# Crystals of three elements: density and volume per atom

Here we compare 13 crystals of three elements. We calculate their density and volume per atom with PBEsol, using the unnamed plane-wave code.

| crystal | density (g/cm³) | volume per atom (Å³) |
|---|---|---|
| Rb2OsBr6 (Fm-3m) | 5.1 | 30.649 |
| Nb2GeSn (P-6m2) | 6.2 | 25.421 |
| GaInAs2 (Pmm2) | 5.5 | 25.355 |
| MgCd2S3 (Cmc2_1) | 4.0 | 23.959 |
| ZnCdAs4 (F222) | 5.8 | 22.613 |
| Si6Ge7Sn (C2) | 4.3 | 22.121 |
| BaCo2Ge2 (I4/mmm) | 7.1 | 18.800 |
| Zr4CoIr7 (C2/m) | 15.2 | 16.113 |
| Ba6Pd5O15 (R32) | 6.8 | 14.916 |
| ZrHf3Mn8 (P3m1) | 10.9 | 13.552 |
| CdCu3O4 (Pm) | 6.5 | 11.790 |
| MnFeP2 (Cc) | 6.4 | 11.179 |
| HfTi4N5 (R-3m) | 7.5 | 9.732 |

Where the density is higher, the volume per atom tends to be smaller. The tendency fails for Nb2GeSn against Si6Ge7Sn: the density of Nb2GeSn is higher (6.2 g/cm³ versus 4.3 g/cm³), and still its volume per atom is larger (25.421 Å³ versus 22.121 Å³). We see that Nb2GeSn is denser than Si6Ge7Sn despite the larger volume per atom. Its atoms weigh 94 u on average, while those of Si6Ge7Sn weigh 57 u. Because density is mass per atom divided by volume per atom, the heavier atoms decide the outcome.